# Results for crystals of space group I-42m: mean nearest-neighbour distance and density

For 12 crystals of space group I-42m, the table gives the mean nearest-neighbour distance and density as calculated with AM05. The calculations were run in SIESTA. Unlike the other columns, the mean atomic mass needs no calculation, since it is fixed by the formula alone.

| crystal | mean nearest-neighbour distance (Å) | density (g/cm³) | mean atomic mass (u) |
|---|---|---|---|
| Cu2ZnSnS4 | 2.32 | 4.587 | 55 |
| Al3GaTe4 | 2.82 | 5.141 | 83 |
| GaInCu2Se4 | 2.45 | 5.524 | 78 |
| Cu2HgGeS4 | 2.32 | 5.499 | 66 |
| Cu2HgSnSe4 | 2.48 | 6.311 | 95 |
| Cu3SbSe4 | 2.43 | 5.736 | 79 |
| AlCd2CuTe4 | 2.65 | 5.604 | 103 |
| MgZn3O4 | 1.98 | 4.944 | 36 |
| AlCd2AgTe4 | 2.70 | 5.612 | 109 |
| Cu2GeO4 | 1.84 | 5.320 | 38 |
| Cu3SbS4 | 2.30 | 4.713 | 55 |
| Rb2GaInSe4 | 2.74 | 4.627 | 84 |

The mean nearest-neighbour distance mostly follows the mean atomic mass, so that a higher mean atomic mass tends to come with a larger mean nearest-neighbour distance. Al3GaTe4 and AlCd2CuTe4 are one counterexample. The mean atomic mass of AlCd2CuTe4 (103 u) is higher than that of Al3GaTe4 (83 u), but the mean nearest-neighbour distance of AlCd2CuTe4 (2.65 Å) is smaller than that of Al3GaTe4 (2.82 Å). The mean nearest-neighbour distance ranges from 1.84 Å for Cu2GeO4 to 2.82 Å for Al3GaTe4.

Calculations of this kind do not show whether all of these crystals can be made, and some of them exist only on paper.